The mean nearest-neighbour distance and density of 9 crystals that contain cobalt were computed at the CHGNet 0.3.0 level with the chgnet package. The table below gives the results. Mean atomic masses were taken from the chemical formulas, not from the calculations.

| crystal | structure | mean nearest-neighbour distance (Å) | density (g/cm³) | mean atomic mass (u) |
|---|---|---|---|---|
| CaMg9Co2 | P6/mmm | 2.72 | 2.376 | 31.39 |
| RbCoCl3 | P6_3/mmc | 2.66 | 3.205 | 50.15 |
| CoCu2Pd3Sn6 | P-3m1 | 2.65 | 8.607 | 101.46 |
| FeCo2Pt | P2/m | 2.57 | 12.466 | 92.20 |
| Fe2Co3Pt3 | P-4m2 | 2.56 | 13.935 | 109.22 |
| CoNiSiGe | Pmn2_1 | 2.31 | 7.141 | 54.59 |
| MnCoP | Pnma | 2.24 | 7.147 | 48.28 |
| Li4MnCo3O8 | R-3m | 1.99 | 4.771 | 24.22 |
| AlCoAgO3 | Imm2 | 1.99 | 5.703 | 40.30 |

The highest density in the table belonged to Fe2Co3Pt3 (13.935 g/cm³), the lowest to CaMg9Co2 (2.376 g/cm³). The density mostly rose with the mean atomic mass across the table. RbCoCl3 and AlCoAgO3 went against this tendency. RbCoCl3 had the higher mean atomic mass (50.15 u against 40.30 u), yet its density (3.205 g/cm³) was lower than that of AlCoAgO3 (5.703 g/cm³). Although its atoms were heavier on average, RbCoCl3 had the lower density of the two. This followed from its larger volume per atom (25.99 Å³ for RbCoCl3, 11.73 Å³ for AlCoAgO3), since density is mean atomic mass over volume per atom.